Calculated energy above the bulk and mean nearest-neighbour distance of sheets that contain hafnium

For 12 sheets that contain hafnium, the energy above the bulk and mean nearest-neighbour distance were calculated with rev-vdW-DF2 using VASP. The results are collected in the following table.

```
crystal,form,energy above the bulk (J/m²),mean nearest-neighbour distance (Å)
HfSnO3,single layer,0.186,2.10
HfSn2Se5S,2 layers,0.293,2.66
ZrHfSn2S8,single layer,0.294,2.54
Hf2SnS6,single layer,0.297,2.52
HfSnTe2Se2,single layer,0.298,2.75
HfSnSe2S2,single layer,0.304,2.62
Hf2TeSeS2,single layer,0.312,2.62
HfTe2,2 layers,0.320,2.88
ZrHfTe2Se2,single layer,0.347,2.75
ZrHfSe4,2 layers,0.353,2.68
HfPtTe2S2,single layer,0.381,2.54
HfTaSe2S2,2 layers,0.387,2.53
```

For the crystals listed, the mean nearest-neighbour distance gives no reliable indication of the energy above the bulk. For the 6 crystals that contain tin, the energy above the bulk averages 0.279 J/m². The corresponding figure for the other crystals is 0.350 J/m².